Films with (11-20) faces: electron affinity and minimum direct gap

This table holds electron affinity and minimum direct gap of 8 films with (11-20) faces. None of it is measured. I calculated everything with LDA in PySCF 2.15.1. All structures had been relaxed with r2SCAN first.

```
crystal           crystal structure    film  electron affinity (eV)  minimum direct gap (eV)
KInS2(11-20)                   R-3m   3.9 Å                     2.9                     2.53
Cd2TeSe(11-20)                 P3m1   4.4 Å                     3.8                     2.17
KBiS2(11-20)                   R-3m  10.2 Å                     3.4                     1.04
In4CdSb4S(11-20)                R3m   9.1 Å                     4.1                     0.85
PdTeSe(11-20)                  P3m1   3.9 Å                     4.2                     0.85
GeTe(11-20)                     R3m   4.2 Å                     4.4                     0.80
InBiTe2(11-20)                 R-3m   4.5 Å                     4.1                     0.66
Ba2TlPCl2(11-20)              P-6m2   4.4 Å                     2.8                     0.40
```

The minimum direct gap is largest for KInS2(11-20), with 2.53 eV, and smallest for Ba2TlPCl2(11-20), with 0.40 eV. Sorting by minimum direct gap gives no clear order in the electron affinity.